# Elastic constant C11, band gap and elastic constant C13 for a set of crystals of space group P6_3mc

Listed here are 6 crystals of space group P6_3mc with their elastic constant C11, band gap and elastic constant C13, calculated with r2SCAN+rVV10 in VASP 6.6.1.

| crystal | C11 (GPa) | band gap (eV) | C13 (GPa) |
|---|---|---|---|
| ZrS2 | 141.05 | 1.3 | 10 |
| TiS2 | 156.72 | 0.3 | 10 |
| SnSe | 78.55 | 0.2 | 13 |
| PbSe | 53.12 | 0.2 | 16 |
| PbS2 | 98.74 | 0.3 | 18 |
| PtS2 | 188.49 | 1.1 | 22 |

Crystals with a higher elastic constant C11 mostly have a larger band gap as well. An exception is TiS2. Its elastic constant C11 is higher than that of ZrS2 (156.72 GPa against 141.05 GPa), but its band gap is smaller: 0.3 eV against 1.3 eV.